Point defects in crystals that contain ruthenium: outward shift of the neighbours and density of states near the Fermi level

Using the unnamed code, the outward shift of the neighbours and density of states near the Fermi level were calculated at the r2SCAN+SOC level for 8 point defects in crystals that contain ruthenium, and the values are summarised in the following table.

```
crystal,crystal structure,defect,mean outward shift of neighbours (Å),DOS within 0.4 eV of the Fermi level (states/eV per atom)
Al3Rh2Ru,P4/mmm,"Ru-on-Al antisite (14-fold site), cell of 24 atoms",0.01,0.40
Al4Co2CuRu,I4/mmm,"Cu-on-Ru antisite, cell of 32 atoms",0.01,0.36
Al3Ru4Mo,I4/mmm,"Ru-on-Mo antisite, cell of 32 atoms",0.00,0.54
LiZn2Ru,Heusler,"Ru-on-Li antisite, cell of 32 atoms",0.00,0.56
Sc3AuRu2,P4/mmm,"Sc vacancy (13-fold site), cell of 23 atoms",-0.04,0.48
Nb3Ru,P4/mmm,"Ru vacancy, cell of 31 atoms",-0.05,0.67
AlRu,CsCl type,"Al vacancy, cell of 31 atoms",-0.08,0.81
V15Ru,Pm-3m,"V vacancy (site 4 of 4), cell of 31 atoms",-0.13,1.33
```

In general, the density of states near the Fermi level tends to be lower where the outward shift of the neighbours is larger. The Ru-on-Li antisite in LiZn2Ru and the Sc vacancy in Sc3AuRu2 depart from this pattern: with 0.00 Å against -0.04 Å, the Ru-on-Li antisite in LiZn2Ru has the larger outward shift of the neighbours, yet its density of states near the Fermi level of 0.56 states/eV per atom is higher than the 0.48 states/eV per atom found for the Sc vacancy in Sc3AuRu2.